The table lists elastic constant C12, maximum zone-centre phonon frequency without LO shift and entropy at 298 K for 7 crystals of four elements, calculated with PET-OMAD-S in UPET.

```
crystal	structure	C12 (GPa)	max. phonon at Γ, no LO shift (cm⁻¹)	entropy at 298 K (J/(K·mol of atoms))
Ti2TaC2N	P-3m1	147	698	16.00
AlGa2AsP2	I-4m2	30	427	27.33
InBPN	R3m	72	923	17.12
BaAgTeF	P4/nmm	29	226	44.38
ZnCu2GeSe4	I-42m	56	258	37.07
Al3NiIrRu	P4mm	147	398	25.44
TiTaNbC3	I4mm	229	693	17.77
```

A higher entropy at 298 K mostly goes with a lower maximum zone-centre phonon frequency without LO shift in this table. AlGa2AsP2 and Al3NiIrRu do not follow this tendency. AlGa2AsP2 has the higher entropy at 298 K (27.33 J/(K·mol of atoms) against 25.44 J/(K·mol of atoms)), but its maximum zone-centre phonon frequency without LO shift is higher (427 cm⁻¹ against 398 cm⁻¹). The highest maximum zone-centre phonon frequency without LO shift in the table belongs to InBPN (923 cm⁻¹), the lowest to BaAgTeF (226 cm⁻¹).